This exercise uses calculated data for 11 crystals of space group P-3m1 that contain oxygen. The table gives band gaps, obtained with r2SCAN+rVV10 in VASP 6.6.1. The crystal structures were relaxed beforehand with PBE+D3(BJ). Note on the mass column: it comes from the formula alone, not from the calculations.

| crystal | band gap (eV) | mean atomic mass (u) |
|---|---|---|
| Mg4H2O5 | 5.16 | 16.3 |
| NiO2 | 1.14 | 30.2 |
| ZrTiO4 | 2.67 | 33.8 |
| CoAg2GeO4 | 0.00 | 51.4 |
| ZrHfO4 | 4.55 | 55.6 |
| ZrVO4 | 0.00 | 34.4 |
| HfSnO4 | 2.77 | 60.2 |
| LiTi3O6 | 0.00 | 24.7 |
| ZrSnO4 | 2.74 | 45.7 |
| ZnAl2SnO6 | 0.00 | 33.4 |
| Ga2CdSnO6 | 0.00 | 46.7 |

Plotting the band gap against the mean atomic mass would give a scattered picture. In this table the two show no clear connection. The mean atomic mass hardly separates ZrTiO4 from ZrVO4: 33.8 u against 34.4 u. The band gap separates them clearly: 2.67 eV against 0.00 eV.